This brief covers 9 films that contain selenium. Their band gap, electron affinity and ionisation energy were calculated with PBE+D3(BJ), run in CP2K. The crystal structures had been relaxed beforehand with PBEsol.

```
crystal          crystal structure    film  band gap (eV)  electron affinity (eV)  ionisation energy (eV)
Zn2SeS(010)                 Pmc2_1   6.7 Å           1.92                     3.7                     5.6
Hg2TeSe(11-20)                P3m1  11.2 Å           0.67                     4.4                     5.0
AlInAg2Se4(100)                I-4  12.0 Å           0.44                     5.3                     5.7
La2SeO2(11-20)               P-3m1   8.1 Å           2.15                     1.8                     4.0
Hg5Te4Se(010)                   Cm   9.1 Å           0.75                     3.9                     4.7
Mg3Se2S(100)                 I-4m2   4.1 Å           3.28                     2.9                     6.2
GaCuSe2(110)                 I-42d   7.9 Å           1.19                     3.9                     5.0
InCuSe2(11-20)                P3m1   4.1 Å           1.02                     4.0                     5.0
Bi2SeO2(101)                I4/mmm  11.1 Å           1.32                     3.3                     4.6
```

Values of electron affinity range from 1.8 eV for La2SeO2(11-20) to 5.3 eV for AlInAg2Se4(100). The band gap and the electron affinity broadly run in opposite directions: crystals with a larger band gap generally have a smaller electron affinity. Zn2SeS(010) and Bi2SeO2(101) run against this: Zn2SeS(010) has the larger band gap (1.92 eV against 1.32 eV), yet its electron affinity is larger, 3.7 eV against 3.3 eV.